The values of Young's modulus, longitudinal speed of sound and Poisson's ratio in this table are calculated, not measured. They come from PBEsol runs in the unnamed plane-wave code for 10 crystals of two elements.

\begin{tabular}{lrrrr}
\hline
crystal & structure & Young's modulus (GPa) & longitudinal speed of sound (km/s) & Poisson's ratio \\
\hline
LaN & wurtzite & 55.5 & 4.451 & 0.399 \\
VAu3 & P4/mmm & 121.5 & 3.700 & 0.379 \\
V7Co & I4/mmm & 189.8 & 6.629 & 0.350 \\
Ta3Cu2 & I4/mmm & 193.2 & 4.498 & 0.337 \\
Nb4Sn3 & I4/mmm & 194.0 & 5.262 & 0.282 \\
RuC2 & Pmmn & 224.8 & 6.302 & 0.294 \\
V3W5 & Im-3m & 287.0 & 5.269 & 0.329 \\
CrN & I4/mmm & 363.7 & 8.413 & 0.276 \\
SiC & C2/m & 365.8 & 11.408 & 0.194 \\
Fe7Ru & P-6m2 & 493.9 & 7.710 & 0.246 \\
\hline
\end{tabular}

The Poisson's ratio is highest for LaN, with 0.399. It is lowest for SiC, with 0.194. Where the Poisson's ratio is higher, the Young's modulus is mostly lower. V3W5 has a higher Poisson's ratio than Nb4Sn3, at 0.329 against 0.282. Yet its Young's modulus is higher, at 287.0 GPa against 194.0 GPa. The mean Poisson's ratio is 0.353 for the 3 crystals that contain vanadium. It is 0.290 for the remaining ones.